This page gives calculated surface energy and work function for 18 films that contain tantalum. The calculations were done in Quantum ESPRESSO at the PBE level.

<table>
<tr><th>crystal</th><th>crystal structure</th><th>film</th><th>surface energy (J/m²)</th><th>work function (eV)</th></tr>
<tr><td>TiTaC2(110)</td><td>P4/mmm</td><td>4.4 Å</td><td>1.80</td><td>3.4</td></tr>
<tr><td>Ta2V3Si(10-10)</td><td>P6_3/mmc</td><td>12.8 Å</td><td>2.75</td><td>4.3</td></tr>
<tr><td>TaW2Mo2(110)</td><td>I4/mmm</td><td>4.5 Å</td><td>2.93</td><td>4.5</td></tr>
<tr><td>HfTaC2(10-10)</td><td>R-3m</td><td>5.6 Å</td><td>3.65</td><td>4.2</td></tr>
<tr><td>Ta2NbC3(010)</td><td>Immm</td><td>6.7 Å</td><td>1.51</td><td>3.5</td></tr>
<tr><td>TaNbCN(11-20)</td><td>R3m</td><td>9.5 Å</td><td>2.64</td><td>3.9</td></tr>
<tr><td>Ta3Nb(010)</td><td>Cmmm</td><td>9.4 Å</td><td>2.28</td><td>4.7</td></tr>
<tr><td>TaNbC2(10-10)</td><td>R-3m</td><td>4.6 Å</td><td>3.42</td><td>4.4</td></tr>
<tr><td>TaNbC(11-20)</td><td>P3m1</td><td>4.7 Å</td><td>3.17</td><td>3.5</td></tr>
<tr><td>TaNb2(001)</td><td>Fmmm</td><td>7.0 Å</td><td>2.03</td><td>4.6</td></tr>
<tr><td>TaSiAs(100)</td><td>P4/nmm</td><td>7.0 Å</td><td>1.89</td><td>4.5</td></tr>
<tr><td>TaNb5N6(10-10)</td><td>P-62m</td><td>8.9 Å</td><td>2.86</td><td>4.1</td></tr>
<tr><td>TaN(10-10)</td><td>P-62m</td><td>10.6 Å</td><td>3.30</td><td>3.8</td></tr>
<tr><td>Ta2NbN3(10-10)</td><td>P-62m</td><td>8.9 Å</td><td>3.10</td><td>4.5</td></tr>
<tr><td>Ta3CN2(010)</td><td>Amm2</td><td>13.8 Å</td><td>3.05</td><td>4.4</td></tr>
<tr><td>TiTaN2(10-10)</td><td>P-3m1</td><td>12.7 Å</td><td>1.89</td><td>4.1</td></tr>
<tr><td>TaSi2(001)</td><td>Fddd</td><td>13.0 Å</td><td>2.21</td><td>4.3</td></tr>
<tr><td>Ta2RuRe(110)</td><td>Heusler</td><td>4.5 Å</td><td>2.47</td><td>4.4</td></tr>
</table>

For these crystals, knowing the work function tells you little about the surface energy. Ta3Nb(010) comes out with the largest work function, at 4.7 eV, while TiTaC2(110) has the smallest work function, at 3.4 eV.